For 17 sheets that contain sulfur, band gap, electron affinity and ionisation energy were calculated with HSE06 using VASP 6.6.1. The results are listed below. The calculations used structures previously relaxed with PBE+D3(BJ).

```
crystal                           form  band gap (eV)  electron affinity (eV)  ionisation energy (eV)
ZnCdP2S6                  single layer           3.36                     3.5                   6.831
GaS                           2 layers           2.85                     3.6                   6.499
Ga2SeS                        2 layers           2.63                     3.5                   6.096
As2S3                         2 layers           2.60                     3.7                   6.293
WMo3S8                    single layer           2.40                     3.9                   6.303
WS2                 parallel, S over S           2.28                     3.7                   5.936
SnS2            turned 180°, S over Sn           2.28                     5.0                   7.324
InS          parallel, S over a hollow           2.22                     4.4                   6.592
HfS2                          3 layers           1.91                     5.0                   6.878
MoS2      turned 180°, S over a hollow           1.87                     4.0                   5.840
PtSnS4                        3 layers           1.78                     4.9                   6.632
ZrS2                          3 layers           1.77                     5.1                   6.902
Pt3SnS8                       2 layers           1.67                     4.7                   6.379
Mo2TeS3                       2 layers           1.63                     4.6                   6.271
WS3                           3 layers           1.58                     4.6                   6.203
Hf3TiS8                   single layer           1.51                     5.2                   6.754
Sb2TeSeS                      2 layers           0.65                     4.4                   5.103
```

Of all entries, ZnCdP2S6 shows the largest band gap and Sb2TeSeS the smallest: 3.36 eV against 0.65 eV. In most pairs of crystals, the one with the larger electron affinity has the smaller band gap. SnS2 and Sb2TeSeS run against this tendency. SnS2 has the larger electron affinity, 5.0 eV against 4.4 eV, yet its band gap is larger: 2.28 eV against 0.65 eV. The same deviation appears for HfS2 and Mo2TeS3. With 5.0 eV against 4.6 eV, the electron affinity of HfS2 is larger. Its band gap, 1.91 eV, is nevertheless larger than that of Mo2TeS3, 1.63 eV.